### Substitution energy, distance to the site's neighbours and change in volume per atom for a set of point defects in crystals that contain germanium

Given: the substitution energy, distance to the site's neighbours and change in volume per atom of 14 point defects in crystals that contain germanium, as calculated with PBEsol in GPAW.

```
crystal  crystal structure                                                                defect  substitution energy (eV)  mean distance to neighbours (Å)  change in volume (%)
SnGeSiC                R3m                                             N-doped, cell of 28 atoms                    −0.708                             1.83                 0.367
Si5GeC4                 Cm                                             P-doped, cell of 30 atoms                     1.329                             1.83                −0.584
SiGeO4                Cmmm                                             N-doped, cell of 24 atoms                     4.456                             1.87                 0.778
Si3Ge                P-6m2                                             B-doped, cell of 32 atoms                     0.779                             2.11                −2.879
SiGe                  Imm2    P-doped, +1.2% biaxial strain in the (110) plane, cell of 32 atoms                     0.379                             2.36                −0.819
ZnGeP2               P-4m2                                             S-doped, cell of 32 atoms                    −0.060                             2.41                 0.829
Ge                    Ia-3                                            Al-doped, cell of 32 atoms                     0.062                             2.50                −0.201
SiGe3                 P3m1                                            Sb-doped, cell of 36 atoms                     0.785                             2.61                 1.595
CaGe2               P6_3mc                                            In-doped, cell of 24 atoms                     0.300                             2.64                 1.613
SiGe2                 P3m1                                            Sb-doped, cell of 36 atoms                     0.821                             2.64                 2.185
WSiGe               P4/mmm                                            Al-doped, cell of 24 atoms                    −0.439                             2.67                −0.068
SiGe2Sn                R3m                                            Bi-doped, cell of 32 atoms                     0.832                             2.76                 1.038
GeTe                    Cm  C-doped, −1.5% biaxial strain in the (11-20) plane, cell of 32 atoms                     4.085                             2.86                −1.001
Ge2TeSe                R3m                                            Bi-doped, cell of 32 atoms                     0.912                             2.92                −0.553
```

- B-doped Si3Ge and Sb-doped SiGe3 nearly match in substitution energy (0.779 eV, 0.785 eV). In distance to the site's neighbours they clearly do not (2.11 Å, 2.61 Å).
- The substitution energy gives no clear guide to the distance to the site's neighbours here.
- The 9 crystals that contain silicon have a mean distance to the site's neighbours of 2.30 Å, the others one of 2.67 Å.

The defects are neutral, and their energies are for atoms exchanged with the pure elements.